# Crystals that contain platinum: density, volume per atom and net spin moment per atom

Calculations with VASP 6.6.1 at the r2SCAN+rVV10 level have now been completed for 8 crystals that contain platinum, and the table gives their density, volume per atom and net spin moment per atom.

\begin{tabular}{lrrrr}
\hline
crystal & structure & density (g/cm³) & volume per atom (Å³) & net moment per atom (μB) \\
\hline
VPtSe4 & P-3m1 & 7.4 & 20.981 & 0.20 \\
VPtS4 & P-3m1 & 5.6 & 18.462 & 0.17 \\
VPtS4 & P2/m & 5.6 & 18.375 & 0.18 \\
VPt2S6 & C2/m & 6.4 & 18.353 & 0.13 \\
MnPt3 & Cu3Au type & 17.9 & 14.852 & 1.16 \\
FePt & CsCl type & 14.8 & 14.079 & 1.83 \\
CoPt & CsCl type & 15.4 & 13.703 & 1.21 \\
NbCo2Pt & P4/mmm & 12.8 & 13.200 & 0.23 \\
\hline
\end{tabular}

With some exceptions, the crystals whose net spin moment per atom is larger also show a higher density. For FePt and MnPt3, things go the other way: FePt leads in net spin moment per atom with 1.83 μB against 1.16 μB, but its density is lower, at 14.8 g/cm³ compared with 17.9 g/cm³.